Calculated longitudinal speed of sound, maximum zone-centre phonon frequency without LO shift, elastic constant C12 and formation energy of crystals of two elements

This table gives longitudinal speed of sound, maximum zone-centre phonon frequency without LO shift, elastic constant C12 and formation energy for 17 crystals of two elements. They were computed in MACE 0.3.16 at the MACE-MPA-0 level.

| crystal | longitudinal speed of sound (km/s) | max. phonon at Γ, no LO shift (cm⁻¹) | C12 (GPa) | formation energy (eV/atom) |
|---|---|---|---|---|
| BaO2 (I4/mmm) | 5.03 | 921 | 60 | -2.04 |
| TiN (rock salt) | 9.25 | 448 | 92 | -1.78 |
| TaB2 (P6_3/mmc) | 7.53 | 805 | 149 | -0.68 |
| NbPt3 (P6_3/mmc) | 4.73 | 169 | 208 | -0.66 |
| TaRh3 (Cu3Au type) | 5.95 | 203 | 203 | -0.61 |
| CoSi2 (fluorite) | 7.69 | 316 | 170 | -0.49 |
| BaPb5 (P6/mmm) | 2.14 | 94 | 39 | -0.22 |
| ThCu2 (P6/mmm) | 3.77 | 177 | 85 | -0.21 |
| TiZn3 (Cu3Au type) | 5.49 | 222 | 93 | -0.20 |
| GaIr3 (Cu3Au type) | 4.89 | 168 | 247 | -0.08 |
| NbAu (P4/nmm) | 3.77 | 202 | 139 | -0.07 |
| LiAl7 (P-6m2) | 5.98 | 337 | 58 | -0.01 |
| Mn5Fe3 (I4/mmm) | 5.69 | 155 | 26 | 0.01 |
| Fe4Ni (I4/m) | 5.98 | 252 | 104 | 0.03 |
| InSn3 (I-42d) | 2.68 | 125 | 36 | 0.03 |
| Ir2Sb (antifluorite) | 4.08 | 202 | 152 | 0.17 |
| AgMo (R-3m) | 4.22 | 157 | 176 | 0.54 |

A higher maximum zone-centre phonon frequency without LO shift is, as a rule, accompanied by a higher longitudinal speed of sound. NbAu and Mn5Fe3 go against this tendency. The maximum zone-centre phonon frequency without LO shift of NbAu is higher (202 cm⁻¹ against 155 cm⁻¹), yet its longitudinal speed of sound is lower: 3.77 km/s against 5.69 km/s.